Calculations with PBEsol+D3 in GPAW yielded the densities of states near the Fermi level of 6 crystals of three elements, which are listed below. Prior to these calculations, the geometries were relaxed with PBE+D3(BJ). The mean atomic mass listed in the table follows from the composition and requires no calculation.

```
crystal  structure  mean atomic mass (u)  DOS within 0.2 eV of the Fermi level (states/eV per atom)
CuSnO2        P4mm                    54                                                      0.440
GaCuS2      P4/mmm                    49                                                      0.379
GaSbTe3        R3m                   115                                                      0.332
BPTe4         I222                    92                                                      0.296
AlPN2        P-6m2                    21                                                      0.380
HgSnSe3       P3m1                   111                                                      0.520
```

The density of states near the Fermi level and the mean atomic mass appear to be unrelated in this table. Among the crystals considered, HgSnSe3 has the highest density of states near the Fermi level (0.520 states/eV per atom) and BPTe4 the lowest (0.296 states/eV per atom).